**Calculated maximum zone-centre phonon frequency without LO shift, lattice parameter b and shear modulus of crystals of space group Cmm2 that contain silicon**

We calculated the maximum zone-centre phonon frequency without LO shift, lattice parameter b and shear modulus for 15 crystals of space group Cmm2 that contain silicon with PET-OMat-S in UPET. The results are given in the table.

| crystal | max. phonon at Γ, no LO shift (cm⁻¹) | b (Å) | shear modulus (GPa) |
|---|---|---|---|
| WSiGe2O8 | 849 | 6.4166 | 125.1 |
| HfSiGe2O8 | 833 | 6.4621 | 123.8 |
| W2SiGeO8 | 827 | 6.4346 | 109.7 |
| Hf2SiGeO8 | 816 | 6.5303 | 120.9 |
| SiGe2SnO8 | 800 | 6.4360 | 118.0 |
| Si3Ge2SnC2 | 712 | 7.8158 | 41.0 |
| Si5Sn2C | 565 | 7.7976 | 43.5 |
| ZrFe3Mo3Si6 | 452 | 8.9937 | 93.5 |
| Si5GeSn2 | 441 | 8.1979 | 41.0 |
| Si5GePb2 | 425 | 8.2930 | 30.2 |
| Si5Sn3 | 418 | 8.3669 | 36.0 |
| Si5Sn2Pb | 411 | 8.4498 | 30.1 |
| TaWMo2Si8 | 408 | 7.9542 | 152.4 |
| TaNbW2Si8 | 393 | 8.0436 | 138.4 |
| Ta2WMoSi8 | 392 | 8.0376 | 141.4 |

Reading down the column, we found the highest maximum zone-centre phonon frequency without LO shift for WSiGe2O8 (849 cm⁻¹) and the lowest maximum zone-centre phonon frequency without LO shift for Ta2WMoSi8 (392 cm⁻¹). Crystals with a higher maximum zone-centre phonon frequency without LO shift mostly had a smaller lattice parameter b, though the tendency was not strict.

One exception was ZrFe3Mo3Si6. Its maximum zone-centre phonon frequency without LO shift of 452 cm⁻¹ was higher than the 392 cm⁻¹ of Ta2WMoSi8, but its lattice parameter b of 8.9937 Å was larger than the 8.0376 Å of Ta2WMoSi8. The 5 crystals that contain oxygen had a mean maximum zone-centre phonon frequency without LO shift of 825 cm⁻¹, against 462 cm⁻¹ for the rest.